# Germanium vacancies: defect formation energy and outward shift of the neighbours

The table lists the defect formation energy and outward shift of the neighbours of 10 germanium vacancies, all calculated with PBEsol in GPAW 26.7.0.

```
crystal   crystal structure                                                                              defect  defect formation energy (eV)  mean outward shift of neighbours (Å)
Si3Ge3N8                P-6                                                        Ge vacancy, cell of 27 atoms                          9.49                                   0.0
Si5Ge                 I-4m2                                                        Ge vacancy, cell of 29 atoms                          3.27                                  −0.4
Si2Ge3                 R-3m                                         Ge vacancy (next to 4 Si), cell of 29 atoms                          3.27                                  −0.4
Si7Ge5                 P3m1                                          Ge vacancy (site 4 of 5), cell of 35 atoms                          3.14                                  −0.4
Si5Ge3                 Cmm2                                Ge vacancy (next to 1 Ge and 3 Si), cell of 31 atoms                          3.12                                  −0.4
SiGe2                  F222  Ge vacancy (next to 4 Si), −1% biaxial strain in the (110) plane, cell of 29 atoms                          3.09                                  −0.5
ZrGeSb               P4/nmm                                                        Ge vacancy, cell of 23 atoms                          2.19                                   0.0
WSiGe                  I4mm                                                        Ge vacancy, cell of 26 atoms                          2.15                                   0.0
Mg2Ge          antifluorite                                                        Ge vacancy, cell of 23 atoms                          1.48                                  −0.1
SiGe2Sn                 R3m                                Ge vacancy (next to 1 Si and 3 Sn), cell of 27 atoms                          1.24                                  −0.5
```

In these data, the outward shift of the neighbours does not follow the defect formation energy in any clear way. The defect formation energy is highest for the Ge vacancy in Si3Ge3N8 at 9.49 eV and lowest for the Ge vacancy in SiGe2Sn at 1.24 eV. Energies below refer to neutral defects, with atoms added or removed by exchange with the pure elements.